Covered here: 10 films with (110) faces, each with its ionisation energy, electron affinity and band gap as calculated by LAK in VASP 6.6.1. Before the calculations, each structure was relaxed with r2SCAN.

```json
[
  {"crystal": "HfSnO4(110)", "crystal structure": "I4_1md", "film": "7.2 Å", "ionisation energy (eV)": 8.15, "electron affinity (eV)": 5.163, "band gap (eV)": 2.99},
  {"crystal": "Cs2PtBr6(110)", "crystal structure": "Fm-3m", "film": "15.0 Å", "ionisation energy (eV)": 6.74, "electron affinity (eV)": 5.021, "band gap (eV)": 1.72},
  {"crystal": "InSb(110)", "crystal structure": "zinc blende", "film": "6.9 Å", "ionisation energy (eV)": 4.75, "electron affinity (eV)": 4.274, "band gap (eV)": 0.47},
  {"crystal": "TiO2(110)", "crystal structure": "I4_1/amd", "film": "5.3 Å", "ionisation energy (eV)": 7.61, "electron affinity (eV)": 4.250, "band gap (eV)": 3.36},
  {"crystal": "TiCoBi(110)", "crystal structure": "half-Heusler", "film": "6.3 Å", "ionisation energy (eV)": 4.20, "electron affinity (eV)": 4.002, "band gap (eV)": 0.20},
  {"crystal": "ZnTe(110)", "crystal structure": "zinc blende", "film": "12.8 Å", "ionisation energy (eV)": 5.37, "electron affinity (eV)": 3.097, "band gap (eV)": 2.27},
  {"crystal": "NbN(110)", "crystal structure": "I4_1md", "film": "7.1 Å", "ionisation energy (eV)": 2.81, "electron affinity (eV)": 2.597, "band gap (eV)": 0.22},
  {"crystal": "AlN(110)", "crystal structure": "zinc blende", "film": "15.5 Å", "ionisation energy (eV)": 5.85, "electron affinity (eV)": 2.555, "band gap (eV)": 3.29},
  {"crystal": "SrCaTe2(110)", "crystal structure": "P4/mmm", "film": "12.9 Å", "ionisation energy (eV)": 4.84, "electron affinity (eV)": 2.484, "band gap (eV)": 2.35},
  {"crystal": "SrSe(110)", "crystal structure": "rock salt", "film": "11.0 Å", "ionisation energy (eV)": 4.27, "electron affinity (eV)": 2.148, "band gap (eV)": 2.12}
]
```

Values of band gap range from 0.20 eV for TiCoBi(110) up to 3.36 eV for TiO2(110). Across the table, band gap mostly increases along with ionisation energy, so a higher ionisation energy tends to mean a larger band gap. Consider Cs2PtBr6(110) and SrCaTe2(110). Although the ionisation energy of Cs2PtBr6(110) is higher (6.74 eV against 4.84 eV), its band gap is smaller: 1.72 eV against 2.35 eV. Similar ionisation energy need not mean similar band gap: InSb(110) (4.75 eV, 0.47 eV) and SrCaTe2(110) (4.84 eV, 2.35 eV) show this.